Comparison of films that contain oxygen by minimum direct gap, ionisation energy and electron affinity

For 6 films that contain oxygen, the table gives the minimum direct gap, ionisation energy and electron affinity. These are calculated values, obtained with vdW-DF-C09 in SIESTA. Be aware that the structures were not relaxed with the same method. The relaxation was done earlier with HSE06.

| crystal | crystal structure | film | minimum direct gap (eV) | ionisation energy (eV) | electron affinity (eV) |
|---|---|---|---|---|---|
| ZnGeO3(100) | Pnma | 5.1 Å | 1.57 | 6.193 | 4.6 |
| TiO2(110) | Pbcn | 3.5 Å | 3.33 | 7.524 | 4.3 |
| Ca2PtO4(100) | Pbam | 8.6 Å | 0.58 | 3.910 | 3.5 |
| La2MgHfO6(11-20) | R-3 | 11.4 Å | 3.95 | 5.748 | 1.8 |
| CaWO4(101) | I4_1/a | 14.2 Å | 4.30 | 5.983 | 1.7 |
| Ba4P2O(110) | Cmce | 16.2 Å | 1.36 | 1.809 | 0.5 |

At 7.524 eV, TiO2(110) tops the table in ionisation energy, while Ba4P2O(110) sits at the bottom with 1.809 eV. As a rough rule in this set, the larger the electron affinity, the higher the ionisation energy, with some pairs breaking the pattern. Ca2PtO4(100) runs against this trend. Its electron affinity is larger than that of CaWO4(101) (3.5 eV against 1.7 eV), yet its ionisation energy is lower (3.910 eV against 5.983 eV).